### Mean nearest-neighbour distance and surface energy of films that contain zirconium from calculation

For this numerical experiment the mean nearest-neighbour distance and surface energy of 12 films that contain zirconium were calculated with PET-OMAD-S, using UPET 0.3.1, and the results are collected in the following table.

```json
[
  {"crystal": "ZrHfAu4(100)", "crystal structure": "C2/m", "film": "13.1 Å", "mean nearest-neighbour distance (Å)": 2.849, "surface energy (J/m²)": 1.633},
  {"crystal": "Zr2GaBi(010)", "crystal structure": "Amm2", "film": "3.9 Å", "mean nearest-neighbour distance (Å)": 2.770, "surface energy (J/m²)": 1.459},
  {"crystal": "ZrNb2(010)", "crystal structure": "Fmmm", "film": "19.7 Å", "mean nearest-neighbour distance (Å)": 2.764, "surface energy (J/m²)": 1.708},
  {"crystal": "Zr2TaGe2(100)", "crystal structure": "P4/mbm", "film": "10.4 Å", "mean nearest-neighbour distance (Å)": 2.645, "surface energy (J/m²)": 2.321},
  {"crystal": "ZrSi2(110)", "crystal structure": "Fddd", "film": "6.6 Å", "mean nearest-neighbour distance (Å)": 2.507, "surface energy (J/m²)": 2.038},
  {"crystal": "ZrHfC2(110)", "crystal structure": "P4/mmm", "film": "11.6 Å", "mean nearest-neighbour distance (Å)": 2.268, "surface energy (J/m²)": 1.850},
  {"crystal": "ZrHfCN(110)", "crystal structure": "P4/mmm", "film": "6.9 Å", "mean nearest-neighbour distance (Å)": 2.234, "surface energy (J/m²)": 1.659},
  {"crystal": "Zr3CN2(10-10)", "crystal structure": "P-3m1", "film": "11.3 Å", "mean nearest-neighbour distance (Å)": 2.180, "surface energy (J/m²)": 3.031},
  {"crystal": "Zr3Hf2C2N3(010)", "crystal structure": "Immm", "film": "4.6 Å", "mean nearest-neighbour distance (Å)": 2.155, "surface energy (J/m²)": 1.597},
  {"crystal": "ZrTiN2(110)", "crystal structure": "P4/mmm", "film": "4.4 Å", "mean nearest-neighbour distance (Å)": 2.093, "surface energy (J/m²)": 1.331},
  {"crystal": "ZrHfO4(100)", "crystal structure": "P2_1", "film": "10.1 Å", "mean nearest-neighbour distance (Å)": 2.047, "surface energy (J/m²)": 1.852},
  {"crystal": "ZrCu2WO6(11-20)", "crystal structure": "R-3", "film": "10.4 Å", "mean nearest-neighbour distance (Å)": 1.875, "surface energy (J/m²)": 0.871}
]
```

The values of surface energy give no useful indication of the mean nearest-neighbour distance within this set of crystals. ZrHfAu4(100) and ZrHfCN(110) have nearly the same surface energy, 1.633 J/m² and 1.659 J/m², but clearly different values of mean nearest-neighbour distance, namely 2.849 Å and 2.234 Å.